**Band gap and effective hole mass in a set of crystals that contain fluorine**

Using SIESTA with PBE, the band gap and effective hole mass of 7 crystals that contain fluorine were calculated, and they are listed in the following table. All structures used here had first been relaxed with PBEsol.

| crystal | structure | band gap (eV) | hole mass (mₑ) |
|---|---|---|---|
| LiAlPF | P6_3mc | 1.742 | 0.29 |
| BaCdSbF | P4/nmm | 0.377 | 0.32 |
| BaCdAsF | P4/nmm | 1.099 | 0.37 |
| BaCdPF | P4/nmm | 1.197 | 0.47 |
| AlTlF4 | I4/mcm | 4.227 | 1.33 |
| MgZnHF3 | Cmcm | 5.283 | 2.16 |
| Sc4N3F3 | C2 | 1.886 | 2.47 |

The effective hole mass and the band gap tend to rise together: a larger effective hole mass usually goes with a larger band gap. BaCdAsF goes against this tendency: its effective hole mass is larger than that of LiAlPF (0.37 mₑ against 0.29 mₑ), yet its band gap is smaller (1.099 eV against 1.742 eV). For the 3 crystals that contain cadmium, the mean band gap comes to 0.891 eV. The remaining crystals have a mean of 3.284 eV.